For this exercise we took 10 crystals that contain vanadium and calculated their mean nearest-neighbour distance, density of states near the Fermi level and net spin moment per atom with HSE06, using the unnamed plane-wave code. The results are in the table.

```
crystal      structure  mean nearest-neighbour distance (Å)  DOS within 0.2 eV of the Fermi level (states/eV per atom)  net moment per atom (μB)
Hf3VN4            Pmmm                               2.2225                                                       0.18                      0.26
VPbO2             R-3m                               2.1471                                                       0.10                      0.49
HfNbV2N4        P4/mmm                               2.1467                                                       0.29                      0.50
V2Zn5Pt           C222                               2.7041                                                       0.31                      0.57
V2Co4Si3Ge        Amm2                               2.3092                                                       0.17                      0.61
V2Zn5Al           C222                               2.7008                                                       0.28                      0.63
VAu3        Cu3Au type                               2.9134                                                       0.35                      0.80
VCo          CsCl type                               2.5174                                                       0.23                      1.01
VRh          CsCl type                               2.6362                                                       0.53                      1.03
VPt          CsCl type                               2.7149                                                       0.77                      1.46
```

As a rule, a higher density of states near the Fermi level went along with a larger mean nearest-neighbour distance in this table. The rule was a tendency, and it had exceptions. Not all crystals followed this. Compared with V2Co4Si3Ge, HfNbV2N4 had a higher density of states near the Fermi level, 0.29 states/eV per atom against 0.17 states/eV per atom, and still a smaller mean nearest-neighbour distance, 2.1467 Å against 2.3092 Å. We found a further exception when we compared VRh with V2Zn5Pt. The density of states near the Fermi level of VRh was higher, at 0.53 states/eV per atom against 0.31 states/eV per atom, while its mean nearest-neighbour distance was smaller, at 2.6362 Å against 2.7041 Å. The highest density of states near the Fermi level in the table belonged to VPt, with 0.77 states/eV per atom, and the lowest to VPbO2, with 0.10 states/eV per atom.